For 12 crystals of three elements, the elastic constant C13 and elastic constant C44 listed in the table are results of calculations carried out with Quantum ESPRESSO at the PBE level.

```
crystal,C13 (GPa),C44 (GPa)
Ti3CN2 (P-3m1),149,198.3
LuAlN2 (P4/mmm),106,171.2
MoSiGe (I4mm),85,162.7
YGa2N3 (P-3m1),82,73.6
Al3As2N (I-4m2),67,56.2
MgMnO2 (P3m1),92,33.4
CdSn2S3 (P-3m1),45,24.8
ScAgF4 (R-3m),49,14.5
Cd6Te5Se (P31m),24,11.2
Hg4Te3Se (P3m1),23,10.4
Cs2CdF4 (I4/mmm),20,9.4
Cs2CdCl4 (I4/mmm),11,4.7
```

The highest elastic constant C13 in the set belongs to Ti3CN2 (149 GPa), and the lowest to Cs2CdCl4 (11 GPa). In most of these crystals a higher elastic constant C44 is matched by a higher elastic constant C13, although this holds as a tendency rather than a rule. One pair that goes against it is YGa2N3 and MgMnO2. Although YGa2N3 has the higher elastic constant C44, 73.6 GPa compared with 33.4 GPa, its elastic constant C13 of 82 GPa is lower than the 92 GPa of MgMnO2. A mean elastic constant C13 of 101 GPa is found for the 4 crystals that contain nitrogen, whereas the others reach an average of 44 GPa.